Table of mean nearest-neighbour distance, net spin moment per atom, density and density of states near the Fermi level: crystals of four elements

Below are mean nearest-neighbour distance, net spin moment per atom, density and density of states near the Fermi level of 6 crystals of four elements, all computed with PBEsol in Quantum ESPRESSO.

```
crystal              mean nearest-neighbour distance (Å)  net moment per atom (μB)  density (g/cm³)  DOS within 0.2 eV of the Fermi level (states/eV per atom)
TiAl4Ag2Mo (P4/mmm)                                2.698                      0.25             6.27                                                       0.57
Mn2NiAgSb2 (R3m)                                   2.547                      1.47             7.66                                                       0.31
HfRuSn2O6 (P4/mmm)                                 2.142                      0.11             7.95                                                       0.37
Cu2HgSnO4 (I-42m)                                  2.056                      0.04             7.72                                                       0.55
La2VAlO6 (P4/mmm)                                  2.050                      0.17             6.73                                                       0.21
Fe2NiPtB4 (Pm)                                     1.968                      0.03            10.12                                                       0.36
```

The mean nearest-neighbour distance is largest for TiAl4Ag2Mo, at 2.698 Å, and smallest for Fe2NiPtB4, at 1.968 Å. A larger mean nearest-neighbour distance tends to go with a larger net spin moment per atom. Compare TiAl4Ag2Mo with Mn2NiAgSb2. With 2.698 Å, TiAl4Ag2Mo has the larger mean nearest-neighbour distance (against 2.547 Å), yet its net spin moment per atom of 0.25 μB is smaller than the 1.47 μB of Mn2NiAgSb2.